The table lists the density of states near the Fermi level and volume per atom of 10 crystals that contain niobium, calculated with OFR2 in VASP.

```
crystal                    DOS within 0.2 eV of the Fermi level (states/eV per atom)  volume per atom (Å³)
NbS (NiAs type)                                                                0.685                  15.4
Nb7V (I4/mmm)                                                                  1.556                  17.1
Nb5C2N3 (P-6m2)                                                                0.447                  11.0
ZrNb2WN4 (P3m1)                                                                0.403                  10.7
Hf2TiNbN2 (Amm2)                                                               0.423                  13.9
TaNb7 (I4/mmm)                                                                 1.498                  17.7
Nb3Si (Pm-3n)                                                                  1.336                  16.3
BaNbO3 (cubic perovskite)                                                      0.250                  13.6
ZrNb2VN4 (P3m1)                                                                0.267                  10.4
Ti2Nb (Cmcm)                                                                   1.327                  17.3
```

The volume per atom was largest for TaNb7, with 17.7 Å³, and smallest for ZrNb2VN4, with 10.4 Å³. Crystals with a higher density of states near the Fermi level mostly had a larger volume per atom as well. ZrNb2WN4 (density of states near the Fermi level 0.403 states/eV per atom, volume per atom 10.7 Å³) and BaNbO3 (density of states near the Fermi level 0.250 states/eV per atom, volume per atom 13.6 Å³) did not fit: the crystal with the higher density of states near the Fermi level had the smaller volume per atom. Averaged over the 4 crystals that contain nitrogen, the volume per atom was 11.5 Å³, against 16.2 Å³ for the rest.